The mean nearest-neighbour distance and density of crystals of three elements

The following table holds results for 12 crystals of three elements, namely their mean nearest-neighbour distance and density. These were computed with GFN1-xTB in tblite. No calculation is involved in the mean atomic mass, which is obtained from the formula.

| crystal | structure | mean atomic mass (u) | mean nearest-neighbour distance (Å) | density (g/cm³) |
|---|---|---|---|---|
| ScB5N6 | P3m1 | 15.3 | 1.548 | 2.536 |
| Al4AsP3 | I2_12_12_1 | 34.5 | 2.394 | 2.670 |
| TiSi7C8 | P3m1 | 21.3 | 1.930 | 3.131 |
| Si12Sn3C | P3m1 | 44.1 | 2.302 | 3.442 |
| TiNbS4 | Cmmm | 44.8 | 2.357 | 3.995 |
| SiGe6Pb | Amm2 | 83.9 | 2.524 | 5.348 |
| SiGe4Sn | C2 | 72.9 | 2.481 | 5.401 |
| Ga2InAs3 | P6_3mc | 79.8 | 2.486 | 5.410 |
| Ga5In3As8 | Pm | 80.8 | 2.471 | 5.492 |
| Ti8CN7 | Cmmm | 30.8 | 2.077 | 5.513 |
| In4SbAs3 | P-43m | 100.7 | 2.667 | 5.625 |
| Ge4SnC5 | I-4m2 | 46.9 | 1.994 | 6.204 |

- Across most of the table, the crystals with a higher mean atomic mass are also the ones with a larger mean nearest-neighbour distance.
- Al4AsP3 and Ge4SnC5 are one counterexample. The mean atomic mass of Ge4SnC5 (46.9 u) is higher than that of Al4AsP3 (34.5 u), but the mean nearest-neighbour distance of Ge4SnC5 (1.994 Å) is smaller than that of Al4AsP3 (2.394 Å).
- Of the crystals in the table, In4SbAs3 has the largest mean nearest-neighbour distance, at 2.667 Å, and ScB5N6 has the smallest, at 1.548 Å.